## Table of density and effective hole mass for crystals that contain aluminium

Below are density and effective hole mass for 17 crystals that contain aluminium. They come from calculations with PBE, carried out in VASP. The mean atomic mass is fixed by the formula and is not an output of the calculations.

| crystal | mean atomic mass (u) | density (g/cm³) | hole mass (mₑ) |
|---|---|---|---|
| ScAlBr6 (R-3) | 68.92 | 4.072 | 0.62 |
| SrTiAl2O6 (R32) | 28.54 | 4.555 | 1.38 |
| LiAlF4 (R-3m) | 18.32 | 3.085 | 2.45 |
| Al3Ga5As8 (Cm) | 64.31 | 4.512 | 0.12 |
| AlGaIn6Se8 (Amm2) | 88.59 | 5.009 | 0.48 |
| Al6As5P (P31m) | 47.29 | 3.405 | 0.30 |
| YSc2AlN4 (Cccm) | 32.73 | 4.616 | 0.34 |
| Y2AlBN4 (Cm) | 33.95 | 4.208 | 1.89 |
| Y6AlN7 (C2/m) | 47.03 | 5.576 | 0.39 |
| Al8In2Sb2As3P5 (Cm) | 53.43 | 3.647 | 0.34 |
| AlGaSbP (I2_12_12_1) | 62.36 | 4.113 | 0.14 |
| LiAlO2 (P4_12_12) | 16.48 | 2.550 | 2.57 |
| Al3Ga5N8 (P3m1) | 33.85 | 4.958 | 0.67 |
| Al4Sb2AsP (P1) | 57.17 | 3.659 | 0.22 |
| Al3GaAs3N (Cm) | 48.68 | 4.136 | 0.22 |
| Al2Ga3InP6 (Cm) | 46.98 | 3.590 | 0.25 |
| BaAl2SnO6 (Imm2) | 40.60 | 5.879 | 0.93 |

Of all entries, LiAlO2 shows the largest effective hole mass (2.57 mₑ) and Al3Ga5As8 the smallest (0.12 mₑ). Crystals with a larger effective hole mass tend to have a lower mean atomic mass, though not in every case. ScAlBr6 and Al2Ga3InP6 go against this tendency. ScAlBr6 has the larger effective hole mass (0.62 mₑ against 0.25 mₑ), yet its mean atomic mass is higher (68.92 u against 46.98 u). Among the 3 crystals that contain oxygen, the mean effective hole mass is 1.63 mₑ, compared with 0.60 mₑ for the remaining ones.